**Table of elastic constant C11, Young's modulus and Debye temperature for crystals of space group P3m1**

This page collects calculated elastic constant C11, Young's modulus and Debye temperature for 16 crystals of space group P3m1. The calculations used GFN1-xTB in tblite.

| crystal | C11 (GPa) | Young's modulus (GPa) | elastic Debye temperature (K) |
|---|---|---|---|
| AlInP2 | 110 | 76.4 | 330.6 |
| SiGe3Sn2 | 84 | 49.4 | 212.6 |
| AlGa2In3P6 | 110 | 79.6 | 317.4 |
| Al2GaIn3P6 | 111 | 78.7 | 325.9 |
| NbSi5C6 | 346 | 252.8 | 766.5 |
| Si7SnC8 | 397 | 312.6 | 852.2 |
| Al3AsP2 | 123 | 88.7 | 418.8 |
| GeC | 318 | 265.9 | 623.6 |
| Al6AsP5 | 124 | 90.9 | 447.7 |
| AlGaIn2P4 | 110 | 78.5 | 320.2 |
| Al3As2P | 118 | 80.9 | 363.2 |
| SiGe7 | 121 | 87.9 | 312.2 |
| Ga2InP3 | 120 | 89.8 | 338.3 |
| Al4As3P | 112 | 78.7 | 350.5 |
| Al6As5P | 115 | 77.0 | 339.7 |
| SiGe4Sn | 104 | 74.4 | 275.6 |

Where the Young's modulus is higher, the elastic constant C11 is usually higher too. The tendency does not hold for AlGa2In3P6 compared with Al6As5P. AlGa2In3P6 has the higher Young's modulus, 79.6 GPa against 77.0 GPa. Its elastic constant C11 of 110 GPa is still lower than the 115 GPa of Al6As5P. The Young's modulus ranges from 49.4 GPa for SiGe3Sn2 to 312.6 GPa for Si7SnC8. Among the entries, 3 contain carbon. Their Young's modulus averages 277.1 GPa, while the other crystals average 79.3 GPa.